In the following table, 16 silver-doped crystals are compared by their distance to the site's neighbours, substitution energy and change in volume per atom, each value calculated with HSE06 in the unnamed code.

```
crystal   crystal structure                      defect  mean distance to neighbours (Å)  substitution energy (eV)  change in volume (%)
MgWO4                  P2/c  Ag-doped, cell of 24 atoms                           2.2226                       7.0                  3.72
HfNi2Si2             I4/mmm  Ag-doped, cell of 25 atoms                           2.4045                       2.3                  2.49
Cu3Ge              P6_3/mmc  Ag-doped, cell of 24 atoms                           2.7003                       0.5                  2.32
SrNi2Ge            P6_3/mmc  Ag-doped, cell of 32 atoms                           2.6063                       0.8                  1.77
WN                  WC type  Ag-doped, cell of 36 atoms                           2.3506                       0.1                  1.65
Al2O3                  R-3c  Ag-doped, cell of 70 atoms                           2.0873                      10.4                  1.54
CuSn              NiAs type  Ag-doped, cell of 32 atoms                           2.7702                       0.3                  1.51
TiAlCu2             Heusler  Ag-doped, cell of 32 atoms                           2.6855                       0.7                  1.43
Ru2B3              P6_3/mmc  Ag-doped, cell of 40 atoms                           2.2700                       4.9                  1.32
In3Pd2                P-3m1  Ag-doped, cell of 30 atoms                           2.9311                       1.5                  0.87
Cu3Pd            Cu3Au type  Ag-doped, cell of 32 atoms                           2.6535                       0.7                  0.57
CuAu                 P4/mmm  Ag-doped, cell of 32 atoms                           2.7691                       0.2                  0.05
Ba2MgGa7              P-4m2  Ag-doped, cell of 40 atoms                           2.6799                       0.2                 -0.46
CdGeAs2               I-42d  Ag-doped, cell of 40 atoms                           2.5776                       1.3                 -0.50
CdSnP2                I-42d  Ag-doped, cell of 32 atoms                           2.5040                       1.6                 -0.75
Ta2O5                  C2/c  Ag-doped, cell of 28 atoms                           1.9862                      14.9                 -1.20
```

Ag-doped In3Pd2 has the largest distance to the site's neighbours in the table, 2.9311 Å, and Ag-doped Ta2O5 the smallest distance to the site's neighbours, 1.9862 Å. On the whole, a larger distance to the site's neighbours goes with a lower substitution energy in this table. Ag-doped In3Pd2 and Ag-doped WN run against this tendency: the distance to the site's neighbours of Ag-doped In3Pd2 is larger (2.9311 Å against 2.3506 Å), yet its substitution energy is higher (1.5 eV against 0.1 eV). A mean distance to the site's neighbours of 2.0987 Å is found for the 3 crystals that contain oxygen, compared with 2.6079 Å for the others.

Energies of the defects are given for atoms exchanged with the pure elements, and the defects themselves are neutral.